The following table holds calculated values of the volume per atom, density and formation energy for 12 crystals that contain nitrogen. The calculations were done with PET-OMat-S in UPET.

```
crystal            volume per atom (Å³)  density (g/cm³)  formation energy (eV/atom)
InB3N4 (P-6m2)                   10.651             3.96                       0.563
Hf2CN (Cm)                       12.114            13.12                      -1.472
RuAsN (Pmn2_1)                   12.757             8.24                       0.120
MoBiN3 (P4mm)                    14.691             7.84                       0.104
Zr4Hf3N7 (C2/m)                  11.931             9.93                      -1.818
ScBN2 (R3m)                      10.189             3.41                      -0.670
YSc2Al3N6 (Cm)                   10.650             4.47                      -1.429
VN (P-62m)                        9.372             5.75                      -1.008
Sc3SnN (Pm-3m)                   17.792             4.99                      -1.193
Ca2N (R-3m)                      23.748             2.19                      -0.795
Hf3Nb3C2N4 (C2/m)                11.553            10.71                      -1.224
SiN (Pnnm)                       12.738             2.74                      -0.894
```

When the crystals are compared by volume per atom and by formation energy, no clear connection between the two is found. Of all crystals listed, Ca2N has the largest volume per atom, at 23.748 Å³, and VN the smallest, at 9.372 Å³.